This section reports calculated distance to the site's neighbours, maximum gap near the Fermi level and change in volume per atom for 9 point defects in crystals that contain silicon. All values come from LDA calculations carried out in VASP.

```json
[
  {"crystal": "HfSiO4", "crystal structure": "I4_1/amd", "defect": "Bi-doped, cell of 36 atoms", "mean distance to neighbours (Å)": 2.271, "max. gap near the Fermi level (eV)": 3.216, "change in volume (%)": 2.39},
  {"crystal": "SiC", "crystal structure": "R3m", "defect": "12.5% O", "mean distance to neighbours (Å)": 2.112, "max. gap near the Fermi level (eV)": 0.469, "change in volume (%)": 1.84},
  {"crystal": "Si3N4", "crystal structure": "I-43d", "defect": "C-doped, cell of 28 atoms", "mean distance to neighbours (Å)": 1.812, "max. gap near the Fermi level (eV)": 2.534, "change in volume (%)": 1.20},
  {"crystal": "SiO2", "crystal structure": "P4_12_12", "defect": "12.5% B", "mean distance to neighbours (Å)": 1.446, "max. gap near the Fermi level (eV)": 5.429, "change in volume (%)": -6.07},
  {"crystal": "Si2CO6", "crystal structure": "C2", "defect": "4.17% N", "mean distance to neighbours (Å)": 1.393, "max. gap near the Fermi level (eV)": 4.919, "change in volume (%)": 0.58},
  {"crystal": "TiSiO4", "crystal structure": "Cmmm", "defect": "Ta-doped, cell of 24 atoms", "mean distance to neighbours (Å)": 1.964, "max. gap near the Fermi level (eV)": 1.103, "change in volume (%)": 1.91},
  {"crystal": "SiGe", "crystal structure": "I-4m2", "defect": "Al-doped, cell of 30 atoms", "mean distance to neighbours (Å)": 2.438, "max. gap near the Fermi level (eV)": 0.336, "change in volume (%)": 0.78},
  {"crystal": "Si3Ge3N8", "crystal structure": "Pm", "defect": "Al-doped, cell of 28 atoms", "mean distance to neighbours (Å)": 1.819, "max. gap near the Fermi level (eV)": 3.307, "change in volume (%)": 1.67},
  {"crystal": "Si5GeN8", "crystal structure": "I-4", "defect": "Bi-doped, cell of 28 atoms", "mean distance to neighbours (Å)": 2.176, "max. gap near the Fermi level (eV)": 1.673, "change in volume (%)": 5.95}
]
```

The distance to the site's neighbours and the maximum gap near the Fermi level broadly move in opposite directions: entries whose distance to the site's neighbours is larger mostly have a maximum gap near the Fermi level that is smaller. Bi-doped HfSiO4 and Ta-doped TiSiO4 illustrate an exception: the distance to the site's neighbours of Bi-doped HfSiO4 (2.271 Å) is larger than that of Ta-doped TiSiO4 (1.964 Å), but the maximum gap near the Fermi level of Bi-doped HfSiO4 (3.216 eV) is larger than that of Ta-doped TiSiO4 (1.103 eV). Averaged over the 3 crystals that contain germanium, the distance to the site's neighbours is 2.144 Å. For the remaining crystals the average is 1.833 Å. In terms of distance to the site's neighbours, Al-doped SiGe (2.438 Å) and Si2CO6 with 4.17% N (1.393 Å) mark the two ends of the range.